# A table of point defects in crystals that contain silver and their maximum gap near the Fermi level and maximum atomic spin moment

For a first look at point defects in crystals that contain silver, the table shows the maximum gap near the Fermi level and maximum atomic spin moment of 10 of them, as calculated with r2SCAN in VASP.

| crystal | crystal structure | defect | max. gap near the Fermi level (eV) | max. spin moment of an atom (μB) |
|---|---|---|---|---|
| ZnAg2SnS4 | Pmn2_1 | Sb-doped, cell of 32 atoms | 0.3 | 0.240 |
| CrAgSe2 | R3m | Cu-doped, cell of 28 atoms | 0.4 | 3.173 |
| AgGaS2 | I-42d | 12.5% Pt | 0.5 | 0.534 |
| BeAg2SnS4 | I-4 | V-doped, cell of 32 atoms | 0.5 | 1.143 |
| Ag3SeNO3 | R3c | Sb-doped, cell of 32 atoms | 0.7 | 0.088 |
| Mg2InAgTe4 | I-42m | Pb-doped, cell of 40 atoms | 0.9 | 0.114 |
| ScAgS2 | R3m | Sb-doped, cell of 28 atoms | 0.9 | 0.198 |
| Cs2AgBiBr6 | Fm-3m | Te-doped, cell of 30 atoms | 1.0 | 0.448 |
| AlAgO2 | Pna2_1 | Zn-doped, cell of 32 atoms | 1.1 | 0.109 |
| LiGa2AgTe4 | I-4 | Mn-doped, cell of 32 atoms | 1.1 | 4.188 |

Averaged over the 4 crystals that contain sulfur, the maximum gap near the Fermi level is 0.6 eV. Over all the others, it is 0.9 eV. For this set of crystals, there is no clear link between the maximum atomic spin moment and the maximum gap near the Fermi level.